### Calculated maximum atomic spin moment and gap between filled and empty levels of point defects in crystals that contain yttrium

We calculate the maximum atomic spin moment and gap between filled and empty levels of 11 point defects in crystals that contain yttrium with mBJ, using VASP, and collect the values in the table below. We use crystal structures that were relaxed beforehand with r2SCAN.

| crystal | crystal structure | defect | max. spin moment of an atom (μB) | gap between filled and empty levels (eV) |
|---|---|---|---|---|
| LuYTa2O8 | C2 | Ta interstitial, cell of 25 atoms | 0.30 | 0.95 |
| LaYH6O6 | P-6 | H vacancy (site 2 of 2), cell of 27 atoms | 0.77 | 3.90 |
| YInN2 | Cmmm | 6.25% C | 0.33 | 0.81 |
| NaYS2 | R-3m | Y vacancy, cell of 27 atoms | 0.36 | 0.26 |
| YSc2N3 | C2/m | Sc vacancy (site 1 of 2), cell of 23 atoms | 0.52 | 0.00 |
| LaYTa2O8 | C2 | Cu interstitial, cell of 25 atoms | 0.12 | 0.56 |
| YAsO4 | I4_1/a | Ca-doped, cell of 24 atoms | 0.13 | 0.00 |
| YScInN3 | P3m1 | Sr-doped, cell of 24 atoms | 0.15 | 0.00 |
| YTaO4 | P2/c | Y-on-Ta antisite, cell of 24 atoms | 0.71 | 2.59 |
| Y2TaNbO8 | P2 | 6.25% N | 0.56 | 2.71 |
| YAlO3 | R32 | 16.7% N | 0.57 | 2.93 |

For the crystals that contain oxygen, 7 in number, the mean gap between filled and empty levels is 1.95 eV, while the remaining crystals average 0.27 eV. The gap between filled and empty levels and the maximum atomic spin moment largely go together: a larger gap between filled and empty levels usually comes with a larger maximum atomic spin moment. Compared with the Sc vacancy in YSc2N3, the Ta interstitial in LuYTa2O8 has a larger gap between filled and empty levels, 0.95 eV against 0.00 eV, but a maximum atomic spin moment that is smaller, 0.30 μB against 0.52 μB.